**Computed density and band gap for crystals that contain cadmium**

We calculate the density and band gap of 19 crystals that contain cadmium with r2SCAN+rVV10, using VASP, and collect the results in the table below.

| crystal | structure | density (g/cm³) | band gap (eV) |
|---|---|---|---|
| CdGe2Cl6 | P-3m1 | 3.5 | 2.834 |
| MgCdSe2 | P-4m2 | 4.5 | 2.022 |
| MgCd2S3 | Immm | 5.0 | 1.147 |
| K4CdP2 | R-3m | 2.2 | 1.136 |
| Cd3Te2Se | Imm2 | 5.7 | 0.976 |
| Cd4Te3S | Cm | 5.6 | 0.795 |
| MgCdHgSe3 | P3m1 | 5.7 | 0.633 |
| ZnCdTe2 | P-3m1 | 5.8 | 0.600 |
| Cd2HgTe3 | I-4m2 | 6.4 | 0.545 |
| CdHgC2S6 | R-3 | 4.4 | 0.469 |
| CdPbSe2 | Cm | 7.3 | 0.286 |
| ZnCdSnO3 | P4mm | 6.2 | 0.000 |
| ScCd | CsCl type | 6.0 | 0.000 |
| LaCd | CsCl type | 7.0 | 0.000 |
| CdGeSe | P3m1 | 6.5 | 0.000 |
| Cd3HgS4 | Pm-3m | 6.8 | 0.000 |
| CdSnS2 | P4mm | 5.0 | 0.000 |
| CdPt3 | Cu3Au type | 18.1 | 0.000 |
| CdCu2 | I4/mmm | 9.4 | 0.000 |

A higher density largely goes together with a smaller band gap, though not for every pair of crystals. The tendency does not hold for Cd2HgTe3 and CdSnS2. With a density of 6.4 g/cm³, Cd2HgTe3 exceeds CdSnS2 (5.0 g/cm³) in this respect, but its band gap of 0.545 eV is larger than that of CdSnS2, which is 0.000 eV. Another exception involves Cd3Te2Se and CdHgC2S6. The density of Cd3Te2Se is higher, at 5.7 g/cm³ compared with 4.4 g/cm³, but its band gap of 0.976 eV is larger than the 0.469 eV of CdHgC2S6. Whether each of these crystals can actually be made lies outside what these calculations show, and some exist only on paper.